Ionisation energy, effective hole mass and mean nearest-neighbour distance of sheets that contain molybdenum

All ionisation energy, effective hole mass and mean nearest-neighbour distance values in the following table come from rVV10 calculations in the unnamed plane-wave code. The table covers 7 sheets that contain molybdenum.

| crystal | form | ionisation energy (eV) | hole mass (mₑ) | mean nearest-neighbour distance (Å) |
|---|---|---|---|---|
| MoTe2 | 3 layers | 4.90 | 1.605 | 2.76 |
| WMoTe4 | single layer | 4.92 | 0.551 | 2.76 |
| MoSe2 | single layer | 5.45 | 0.667 | 2.57 |
| MoS2 | 4 layers | 5.49 | 0.750 | 2.44 |
| CoMoTeO6 | single layer | 6.36 | 8.301 | 1.87 |
| MoO3 | 2 layers | 8.55 | 1.214 | 1.78 |
| WMoO6 | 2 layers | 8.85 | 1.236 | 1.79 |

I see a tendency for ionisation energy and mean nearest-neighbour distance to move in opposite directions, with some exceptions. Among the exceptions I count WMoO6 and MoO3. Here the crystal with the higher ionisation energy, WMoO6 (8.85 eV against 8.55 eV), has the larger mean nearest-neighbour distance (1.79 Å against 1.78 Å).